This table gives density, formation energy and mean nearest-neighbour distance for 13 crystals that contain nitrogen. They were computed in VASP at the r2SCAN level.

| crystal | structure | density (g/cm³) | formation energy (eV/atom) | mean nearest-neighbour distance (Å) |
|---|---|---|---|---|
| Ta2MoN3 | R32 | 13.06 | -1.052 | 2.205 |
| WMo2N3 | P-3m1 | 11.51 | -0.432 | 2.172 |
| WMo3N2 | Imm2 | 11.39 | -0.295 | 2.115 |
| ZrTaNb4N6 | Cm | 9.09 | -1.389 | 2.227 |
| YAlIn2N4 | Pmm2 | 6.82 | -0.668 | 2.225 |
| ScAlIn2N4 | R3m | 6.59 | -0.798 | 2.217 |
| InBN2 | P-4m2 | 6.36 | -0.097 | 1.785 |
| Sc2Ga2InN5 | Immm | 6.25 | -0.883 | 2.168 |
| AlIn2SbN2 | P3m1 | 5.88 | -0.261 | 2.174 |
| Zr3N2O3 | Cmc2_1 | 5.04 | -2.899 | 2.079 |
| GaAlN2 | I-42d | 4.75 | -1.173 | 1.904 |
| Sc2AlB5N8 | Cm | 3.30 | -1.141 | 1.566 |
| NaNO3 | R3m | 2.40 | -0.983 | 1.499 |

At 2.227 Å, the mean nearest-neighbour distance of ZrTaNb4N6 is the largest in the table. The smallest is that of NaNO3, at 1.499 Å. Where the mean nearest-neighbour distance is larger, the density is mostly higher too. ZrTaNb4N6 departs from this pattern relative to Ta2MoN3. Its mean nearest-neighbour distance is larger, 2.227 Å against 2.205 Å, while its density is lower, 9.09 g/cm³ against 13.06 g/cm³. Another case runs against the trend: YAlIn2N4 has a larger mean nearest-neighbour distance than WMo2N3 (2.225 Å and 2.172 Å), but the density of YAlIn2N4 is lower, with 6.82 g/cm³ against 11.51 g/cm³. Ta2MoN3 and YAlIn2N4 show that a similar mean nearest-neighbour distance need not mean a similar density. The mean nearest-neighbour distances are 2.205 Å and 2.225 Å, the densities 13.06 g/cm³ and 6.82 g/cm³.